For 7 point defects in crystals that contain indium, I calculated the maximum shift of a host atom and outward shift of the neighbours with PBE, using GPAW. The values are collected below.

```
crystal,crystal structure,defect,max. shift of a host atom (Å),mean outward shift of neighbours (Å)
In4As3P,R3m,"P-on-As antisite (site 1 of 3), cell of 32 atoms",0.1,-0.058
GaInAs2,Cm,"In-on-Ga antisite (site 1 of 3), cell of 24 atoms",0.1,0.111
AlIn2Sb3,I-4m2,"Al-on-In antisite, cell of 30 atoms",0.1,-0.129
LiInTe2,I-42d,"In vacancy, cell of 31 atoms",0.1,-0.126
AlInCu2O4,P2/m,"In-on-Al antisite, −0.8% biaxial strain in the (001) plane, cell of 32 atoms",0.2,0.199
AlIn2As3,P3m1,"In-on-As antisite (next to 1 Al and 3 In), cell of 24 atoms",0.3,0.129
In5CuO8,F-43m,"In vacancy (6-fold site), cell of 27 atoms",0.7,0.233
```

The Al-on-In antisite in AlIn2Sb3 shows the smallest outward shift of the neighbours (-0.129 Å), and the In vacancy in In5CuO8 the largest (0.233 Å). The maximum shift of a host atom and the outward shift of the neighbours broadly rise together. Crystals with a larger maximum shift of a host atom mostly also have a larger outward shift of the neighbours. This does not hold for the In-on-As antisite in AlIn2As3 and the In-on-Al antisite in AlInCu2O4. Although the maximum shift of a host atom of the In-on-As antisite in AlIn2As3 is larger (0.3 Å compared with 0.2 Å), its outward shift of the neighbours is smaller (0.129 Å compared with 0.199 Å).